## Crystals that contain zinc: volume per atom and density

For 9 crystals that contain zinc, the table reports the volume per atom and density, computed at the PBE level in VASP. The column of mean atomic mass is computed from composition, not from the calculations. It should be kept in mind that PBE generally gives volumes slightly above the measured values. The densities are therefore slightly too low.

```
crystal	structure	volume per atom (Å³)	mean atomic mass (u)	density (g/cm³)
ZnBe4Te	P6mm	15.5	38	4.1
ZnBe2O3	Cc	8.5	22	4.3
ZnSeS	P4/mmm	22.5	59	4.3
Zn2N	P-6m2	14.5	48	5.5
ZnSbO	P4/mmm	20.0	68	5.6
ZnC	P2_13	10.7	39	6.0
Zn3Cu	Im-3m	16.8	65	6.4
Zn3O	C2/m	13.4	53	6.6
TiZn3	Cu3Au type	15.1	61	6.7
```

The volume per atom and the mean atomic mass broadly increase together: where the volume per atom is larger, the mean atomic mass is usually higher. One case that departs from this is ZnBe4Te, whose volume per atom of 15.5 Å³ exceeds the 13.4 Å³ of Zn3O, while its mean atomic mass of 38 u is lower than the 53 u of Zn3O.

ZnSeS and Zn3Cu also do not follow the tendency. The volume per atom of ZnSeS is 22.5 Å³ and that of Zn3Cu is 16.8 Å³, so ZnSeS has the larger volume per atom. Its mean atomic mass, however, is 59 u, which is lower than the 65 u of Zn3Cu. Within the table, the volume per atom is largest for ZnSeS, at 22.5 Å³, and smallest for ZnBe2O3, at 8.5 Å³.